Calculated electron affinity and band gap of films that contain oxygen

All of the numbers in the following table come from calculations with SCAN, run in VASP 6.6.1. They give the electron affinity and band gap of 14 films that contain oxygen. The structures used here were not relaxed with the same method but had been relaxed beforehand with PBEsol.

| crystal | crystal structure | film | electron affinity (eV) | band gap (eV) |
|---|---|---|---|---|
| YNbO4(001) | P2/c | 5.3 Å | 3.00 | 4.6 |
| ZrO2(001) | – | 8 Å, O at the surface | 3.07 | 4.4 |
| MgSnO3(0001) | R-3 | 18.8 Å | 3.04 | 3.5 |
| TaAlO4(001) | – | 10 Å, O at the surface | 3.73 | 3.4 |
| TiO2(010) | P2_1/c | 4.9 Å | 3.75 | 3.3 |
| MgTa2O6(001) | P4_2/mnm | 18.4 Å | 4.75 | 3.1 |
| ScAl3O6(0001) | – | 9 Å, Sc at the surface | 0.78 | 2.2 |
| Zr3S2O4(001) | – | 8 Å, S at the surface | 5.18 | 1.8 |
| RbNaLi2O2(100) | Pmn2_1 | 5.2 Å | 1.05 | 1.7 |
| ZrGeO4(100) | Cmmm | 13.1 Å | 6.59 | 1.6 |
| Ta2O5(010) | Cmmm | 19.5 Å | 4.63 | 1.3 |
| MgPbO3(11-20) | R3c | 10.8 Å | 6.18 | 1.1 |
| GeO2(001) | rutile | 8.7 Å | 6.38 | 1.1 |
| Sn3Se2O4(001) | – | 8 Å, Se at the surface | 5.29 | 0.9 |

There is a clear inverse trend between the electron affinity and the band gap. On the whole, the crystals with a larger electron affinity show a smaller band gap. An exception can be found in ZrO2(001) and ScAl3O6(0001). With 3.07 eV, ZrO2(001) has a larger electron affinity than ScAl3O6(0001) with 0.78 eV, yet its band gap (4.4 eV) is larger than the band gap of ScAl3O6(0001) (2.2 eV). Likewise, TaAlO4(001) and RbNaLi2O2(100) do not follow the pattern. With 3.73 eV, TaAlO4(001) has the larger electron affinity, compared with 1.05 eV for RbNaLi2O2(100), and yet the band gap of TaAlO4(001), which is 3.4 eV, is larger than that of RbNaLi2O2(100), which is 1.7 eV. Of all the crystals listed, YNbO4(001) has the largest band gap (4.6 eV) and Sn3Se2O4(001) the smallest (0.9 eV).